We consider 19 scandium-doped crystals. For each of them, substitution energy, distance to the site's neighbours and change in volume per atom were calculated with PBEsol, using the unnamed code.

| crystal | crystal structure | defect | substitution energy (eV) | mean distance to neighbours (Å) | change in volume (%) |
|---|---|---|---|---|---|
| NiO | R-3m | Sc-doped, cell of 28 atoms | -5.8 | 2.114 | 2.10 |
| AlAgS2 | P3m1 | Sc-doped, cell of 36 atoms | -1.9 | 2.552 | 1.31 |
| Mg2InAgTe4 | I-42m | Sc-doped, cell of 40 atoms | -1.5 | 2.772 | -0.07 |
| HfTi2WO8 | Pm | Sc-doped, cell of 48 atoms | -1.3 | 2.071 | 3.08 |
| Hf2TiVSi4 | Pm | Sc-doped, cell of 32 atoms | -1.1 | 2.703 | 1.62 |
| TiTaNb2C4 | P2/m | Sc-doped, cell of 32 atoms | -0.2 | 2.234 | 0.39 |
| ZnTe | wurtzite | Sc-doped, cell of 36 atoms | -0.2 | 2.787 | 2.08 |
| NbN | WC type | Sc-doped, cell of 36 atoms | -0.1 | 2.252 | 0.07 |
| ZrTa2C3 | P-3m1 | Sc-doped, cell of 24 atoms | 0.0 | 2.302 | -0.47 |
| TiTaC | Imma | Sc-doped, cell of 24 atoms | 0.4 | 2.244 | 1.57 |
| WSi2 | I4/mmm | Sc-doped, cell of 27 atoms | 0.5 | 2.656 | 1.63 |
| Ti2WMoSi4 | Pmm2 | Sc-doped, cell of 32 atoms | 0.6 | 2.793 | 0.97 |
| Ta3Nb2VC3 | P3m1 | Sc-doped, cell of 36 atoms | 0.6 | 2.242 | 0.39 |
| YB4 | P4/mbm | Sc-doped, cell of 40 atoms | 0.8 | 2.780 | -0.84 |
| TaCo3 | Cu3Au type | Sc-doped, cell of 32 atoms | 0.8 | 2.566 | 0.28 |
| ZrSO | P4/nmm | Sc-doped, cell of 24 atoms | 0.9 | 2.151 | -0.08 |
| TiVC2 | P4/mmm | Sc-doped, cell of 32 atoms | 1.2 | 2.154 | 1.16 |
| BaTiO3 | P4mm | Sc-doped, cell of 40 atoms | 1.3 | 2.093 | 1.49 |
| TaV2 | cubic Laves | Sc-doped, cell of 24 atoms | 1.5 | 2.998 | 1.01 |

The distance to the site's neighbours ranges from 2.071 Å for Sc-doped HfTi2WO8 to 2.998 Å for Sc-doped TaV2. So Sc-doped TaV2 has the largest value, and Sc-doped HfTi2WO8 has the smallest. Does the distance to the site's neighbours follow the change in volume per atom? For these crystals, no clear pattern emerges. For Sc-doped NiO and Sc-doped ZnTe, the change in volume per atom is almost the same, at 2.10 % and 2.08 %. The distance to the site's neighbours is clearly different. It is 2.114 Å for Sc-doped NiO and 2.787 Å for Sc-doped ZnTe. Two conventions apply. The defects are neutral. Their energies are for atoms exchanged with the pure elements.